Mean nearest-neighbour distance and layer spacing of sheets that contain oxygen: calculated values

Calculations with SevenNet-0+D3(BJ) in SevenNet gave the mean nearest-neighbour distance and layer spacing shown below for 9 sheets that contain oxygen.

| crystal | form | mean nearest-neighbour distance (Å) | layer spacing (Å) |
|---|---|---|---|
| LaBiI2O2 | 3 layers | 2.718 | 9.143 |
| LaYI2O2 | 2 layers | 2.649 | 8.785 |
| BiClO | 2 layers | 2.571 | 7.411 |
| PtO2 | turned 180°, O over O | 2.052 | 5.030 |
| CdI2O6 | 2 layers | 1.905 | 8.559 |
| Ge2CO2 | 2 layers | 1.846 | 6.081 |
| AlGaO3 | 3 layers | 1.842 | 6.784 |
| V2O5 | 2 layers | 1.720 | 4.448 |
| HgSO4 | 2 layers | 1.610 | 4.843 |

The layer spacing is largest for LaBiI2O2, at 9.143 Å, and smallest for V2O5, at 4.448 Å. Crystals with a larger layer spacing mostly have a larger mean nearest-neighbour distance as well. AlGaO3 departs from the tendency relative to PtO2: a larger layer spacing (6.784 Å against 5.030 Å) with a smaller mean nearest-neighbour distance (1.842 Å against 2.052 Å).